The table below contains 11 point defects in crystals that contain germanium, together with their outward shift of the neighbours, maximum shift of a host atom and defect formation energy as calculated in GPAW with PBE.

| crystal | crystal structure | defect | mean outward shift of neighbours (Å) | max. shift of a host atom (Å) | defect formation energy (eV) |
|---|---|---|---|---|---|
| Ge5Sn3 | P3m1 | Sn vacancy (next to 3 Ge and 1 Sn), cell of 31 atoms | -0.7 | 2.25 | 0.5 |
| GeS2 | I-42d | Ge vacancy, cell of 23 atoms | -0.7 | 0.95 | 3.2 |
| Ge3C | R3m | Ge vacancy (next to 1 C), cell of 27 atoms | 0.1 | 0.53 | 0.0 |
| Si7Ge | R3 | Si-on-Ge antisite, cell of 32 atoms | -0.1 | 0.06 | 1.3 |
| Ge2Sn | P3m1 | Ge-on-Sn antisite (site 2 of 2), cell of 24 atoms | -0.1 | 0.13 | 0.1 |
| SiGe3 | R-3m | Ge-on-Si antisite, cell of 32 atoms | 0.0 | 0.04 | -0.1 |
| Si9Ge5 | C2 | Ge vacancy (site 2 of 3), cell of 27 atoms | -0.4 | 0.56 | 3.5 |
| SiGe5 | P6_3mc | Ge-on-Si antisite, cell of 48 atoms | 0.0 | 0.05 | 0.2 |
| Si3Ge | P2/m | Si vacancy (next to 4 Si), cell of 31 atoms | -0.2 | 0.39 | 3.5 |
| Si4Ge3C | P-43m | Si-on-Ge antisite, cell of 32 atoms | 0.0 | 0.04 | -0.1 |
| Si4Ge3 | Cm | Si vacancy (site 2 of 8), cell of 27 atoms | -0.2 | 0.28 | 2.5 |

On the whole, a larger outward shift of the neighbours goes together with a lower defect formation energy in this table. An exception is found in the Si vacancy in Si3Ge and the Sn vacancy in Ge5Sn3: although the outward shift of the neighbours of the Si vacancy in Si3Ge is larger (-0.2 Å against -0.7 Å), its defect formation energy is higher than that of the Sn vacancy in Ge5Sn3 (3.5 eV against 0.5 eV).

Each defect is taken to be neutral, and its energy is referred to the pure elements as the source and sink of atoms.